For 14 films with (100) faces, the table gives the electron affinity, ionisation energy and minimum direct gap. These values come from calculations with HSE06@PBE, carried out in GPAW 26.7.0. The geometry of each crystal comes from an earlier relaxation with PBE.

```
crystal         crystal structure                    film  electron affinity (eV)  ionisation energy (eV)  minimum direct gap (eV)
Al2Ga3As5(100)               Imm2                   8.1 Å                     3.8                    5.51                    1.753
Ga4SbAsP2(100)                  –  8 Å, Sb at the surface                     3.5                    5.52                    2.303
Pb4TeS3(100)                 C2/m                  21.3 Å                     4.3                    5.42                    1.300
Ga3SbAsP(100)                Imm2                   8.2 Å                     3.7                    4.99                    1.251
LiSiNO(100)                Pca2_1                   5.2 Å                     2.0                    6.76                    4.745
ZnSnO3(100)                  C2/m                  10.4 Å                     4.9                    8.19                    3.305
Ga6AsP5(100)                   C2                  17.6 Å                     3.9                    5.64                    1.698
MgGeN2(100)                Pna2_1                  11.1 Å                     3.2                    5.74                    2.545
Ge4Se5S3(100)                  C2                   5.1 Å                     4.3                    5.79                    1.524
Al2InP3(100)                 Imm2                   8.0 Å                     3.8                    6.08                    2.520
Al2GaAs2P(100)              I-4m2                   4.0 Å                     3.4                    5.94                    2.714
Si2Ge3Sn(100)               I-4m2         8.2 Å, H-capped                     3.2                    4.73                    1.487
CsPbBr3(100)               I4/mcm                   8.3 Å                     3.3                    6.64                    3.378
HfO2(100)                  rutile                  12.1 Å                     3.1                    8.94                    5.846
```

No crystal in the table exceeds HfO2(100) in ionisation energy, which reaches 8.94 eV there, and none falls below Si2Ge3Sn(100), at 4.73 eV. If we compare the minimum direct gap with the ionisation energy, we find that the two rise together for the most part. The tendency does not always hold. For Ga4SbAsP2(100) the minimum direct gap is 2.303 eV, for Ge4Se5S3(100) it is 1.524 eV. The ionisation energy of Ga4SbAsP2(100) is 5.52 eV, which is lower than the 5.79 eV of Ge4Se5S3(100). Among the crystals, 3 contain oxygen. Their mean ionisation energy is 7.96 eV, whereas that of the others is 5.64 eV.